Computed layer spacing, effective electron mass and effective hole mass for a set of sheets that contain oxygen

We compute the layer spacing, effective electron mass and effective hole mass of 7 sheets that contain oxygen with rev-vdW-DF2, using VASP 6.6.1, and collect the results in the table below.

```
crystal,form,layer spacing (Å),electron mass (mₑ),hole mass (mₑ)
GeSiO3,2 layers,6.64,1.0,1.0
HfSnO3,2 layers,6.89,1.0,0.8
PtO2,3 layers,4.12,1.0,2.0
NiH2O2,2 layers,4.49,0.8,1.1
B2O3,2 layers,3.08,0.6,1.3
CdPb3O4,2 layers,9.06,0.5,0.7
Tl4O3,2 layers,10.41,0.3,0.7
```

The effective hole mass and the layer spacing run in opposite directions: where the effective hole mass is larger, the layer spacing is usually smaller. One exception is PtO2: its effective hole mass is larger than that of B2O3 (2.0 mₑ against 1.3 mₑ), yet its layer spacing is larger (4.12 Å against 3.08 Å). With 10.41 Å, Tl4O3 reaches the largest layer spacing of the set. B2O3 marks the other end with 3.08 Å.